# Crystals that contain oxygen compared by formation energy, density and volume per atom

The following table collects calculated formation energy, density and volume per atom for 8 crystals that contain oxygen. We obtain them with PBEsol in VASP 6.6.1. The formula alone fixes the mean atomic mass, so this column does not depend on the calculations.

```
crystal,structure,formation energy (eV/atom),density (g/cm³),volume per atom (Å³),mean atomic mass (u)
K4TiO4,P-1,-2.15,2.6,18.70,30
NaCuO4,Amm2,-0.08,3.8,11.07,25
AlAgO2,I-42d,-1.92,5.5,12.53,42
SrZr2SnO6,P4/mmm,-2.89,5.7,14.11,48
SnSiO3,R32,-1.77,5.8,11.22,39
RbLiTaNbO6,R3m,-2.63,6.0,12.82,46
Ba2LaVCu2O8,P4/mmm,-2.35,6.8,12.60,51
La3InO,Pm-3m,-1.50,7.2,25.15,110
```

In most cases, a crystal with a higher density also shows a higher mean atomic mass. NaCuO4 runs against this tendency: its density is higher than that of K4TiO4 (3.8 g/cm³ against 2.6 g/cm³), yet its mean atomic mass is lower (25 u against 30 u). K4TiO4 has heavier atoms than NaCuO4, yet it has the lower density. The reason lies in the volume per atom, which is 18.70 Å³ for K4TiO4 and 11.07 Å³ for NaCuO4.